## Crystals of three elements: formation energy, density and minimum direct gap

The table below lists the formation energy, density and minimum direct gap of 15 crystals of three elements. I calculated all values with PBE in VASP.

| crystal | formation energy (eV/atom) | density (g/cm³) | minimum direct gap (eV) |
|---|---|---|---|
| Si2Ge3Sn (Imm2) | 0.05 | 4.4 | 0.25 |
| SiPSe3 (P2_1/c) | -0.02 | 3.6 | 1.38 |
| KAu3S2 (C2/m) | -0.33 | 6.8 | 1.35 |
| CdPb3S4 (R-3m) | -0.52 | 7.0 | 0.72 |
| Hf2SiN4 (I-42d) | -1.40 | 8.4 | 1.74 |
| Li7AuO4 (R-3m) | -1.45 | 3.3 | 2.76 |
| Rb2SnCl6 (Fm-3m) | -1.52 | 2.9 | 2.54 |
| GeSnO4 (Pnc2) | -1.57 | 6.4 | 1.07 |
| Sc2AlN3 (Immm) | -1.58 | 4.1 | 1.62 |
| AlBiO3 (R3m) | -2.08 | 8.2 | 3.02 |
| AlInO3 (I4/mcm) | -2.10 | 6.1 | 0.76 |
| Li4AuF5 (R-3m) | -2.43 | 5.5 | 1.08 |
| CaSiO3 (cubic perovskite) | -2.80 | 4.1 | 4.50 |
| LuAlO3 (P-3m1) | -2.95 | 7.6 | 2.95 |
| CaZrO3 (Cm) | -3.22 | 4.5 | 3.16 |

Here the minimum direct gap and the density appear to go their own ways. The highest density in the table belongs to Hf2SiN4, at 8.4 g/cm³, and the lowest to Rb2SnCl6, at 2.9 g/cm³.

Because PBE usually gives slightly larger volumes than measured, the densities here are likely slightly too low.